The table lists density and Debye temperature for 8 crystals of space group Immm, calculated with PET-OMat-S in UPET 0.3.1.

| crystal | density (g/cm³) | elastic Debye temperature (K) |
|---|---|---|
| Ti5CN4 | 5.25 | 877.68 |
| HfTi4N5 | 7.24 | 698.49 |
| Ga4InN5 | 7.34 | 575.39 |
| Hf2TiV2N5 | 9.30 | 578.96 |
| Ni2Mo | 9.62 | 463.01 |
| NiRu2 | 11.24 | 478.85 |
| Hf3CN2 | 13.31 | 497.30 |
| AgW3 | 16.61 | 278.24 |

Where the density is higher, the Debye temperature is usually lower. One case against the tendency is Hf3CN2 versus Ni2Mo: density 13.31 g/cm³ against 9.62 g/cm³, but Debye temperature 497.30 K against 463.01 K, so the Debye temperature of Hf3CN2 is higher. With 16.61 g/cm³, AgW3 tops the table in density. At the bottom is Ti5CN4, with 5.25 g/cm³.